**Table of outward shift of the neighbours and defect formation energy for point defects in crystals that contain silicon**

Calculated values of outward shift of the neighbours and defect formation energy are given for 12 point defects in crystals that contain silicon. All calculations were carried out in MACE 0.3.16 at the MACE-MPA-0+D3(BJ) level.

```
crystal     crystal structure                                                      defect  mean outward shift of neighbours (Å)  defect formation energy (eV)
HfSiO4                   Cmmm         O vacancy (next to 1 Hf and 2 Si), cell of 23 atoms                                  0.28                           6.0
SiGe3O8                    P2                  Ge vacancy (site 2 of 3), cell of 23 atoms                                  0.05                          10.4
Co4Si3Ge                   R3  Co vacancy (next to 6 Co, 1 Ge and 6 Si), cell of 31 atoms                                 −0.04                           1.9
FeSi                    P2_13                                Fe vacancy, cell of 31 atoms                                 −0.04                           0.4
SiSe2                    Ibam                                Se vacancy, cell of 35 atoms                                 −0.07                           1.9
YScSi2O7                   C2                   O vacancy (site 1 of 4), cell of 32 atoms                                 −0.09                           6.5
MgZnSi2O6                  R3         O vacancy (next to 2 Si and 1 Zn), cell of 39 atoms                                 −0.12                           6.5
Ba3Si6N4O9                 P3                   N vacancy (site 1 of 2), cell of 43 atoms                                 −0.16                           4.7
ZrHfSi2O8               I-4m2                   O vacancy (site 1 of 2), cell of 35 atoms                                 −0.17                           5.8
Mg2SiGeO6                  R3           Si-on-Mg antisite (site 2 of 2), cell of 40 atoms                                 −0.19                           4.3
YTaSi2O8                I-4m2                   O vacancy (site 2 of 2), cell of 35 atoms                                 −0.23                           5.1
In2Si2O7                 C2/m                   O vacancy (site 2 of 3), cell of 32 atoms                                 −0.34                           5.6
```

From these values, no systematic dependence of the outward shift of the neighbours on the defect formation energy can be identified. Neutral defects are considered, with energies referenced to the pure elements for the atoms exchanged.